### Poisson's ratio and transverse speed of sound of crystals that contain magnesium

The table below lists Poisson's ratio and transverse speed of sound for 15 crystals that contain magnesium. All values were calculated with PET-OMat-S in UPET.

```
crystal        structure  Poisson's ratio  transverse speed of sound (km/s)
Mg2Cd2TeSe3           C2             0.34                               1.9
MgCd5Te5Se            Cm             0.34                               1.6
MgCdHg2Te3S         Amm2             0.34                               1.5
MgZnSe2           Pca2_1             0.32                               2.2
Mg3Be3Cd2S8         Cmm2             0.31                               3.0
MgPb2S3            P-3m1             0.28                               2.2
MgSnAsP       I2_12_12_1             0.28                               2.6
MgMnTeSe              Cm             0.27                               2.4
Mg4SiGeSn2N8          P1             0.26                               4.1
Mg2AsP7               P1             0.26                               3.3
Mg3FeS8              R-3             0.26                               3.9
CaMgAsCl            Pmm2             0.24                               2.8
MgSe           rock salt             0.23                               3.2
MgCoO2              R-3m             0.21                               4.6
Mg4SiGe           P4/mmm             0.21                               4.1
```

Poisson's ratio and transverse speed of sound mostly move in opposite directions. Where the Poisson's ratio is higher, the transverse speed of sound is usually lower. Mg3Be3Cd2S8 is one case that doesn't fit. Its Poisson's ratio of 0.31 is higher than the 0.27 of MgMnTeSe. Its transverse speed of sound of 3.0 km/s is higher than the 2.4 km/s of MgMnTeSe. Mg4SiGeSn2N8 and MgSe also go against the tendency. With 0.26 against 0.23, Mg4SiGeSn2N8 has the higher Poisson's ratio. Its transverse speed of sound of 4.1 km/s is still higher than the 3.2 km/s of MgSe.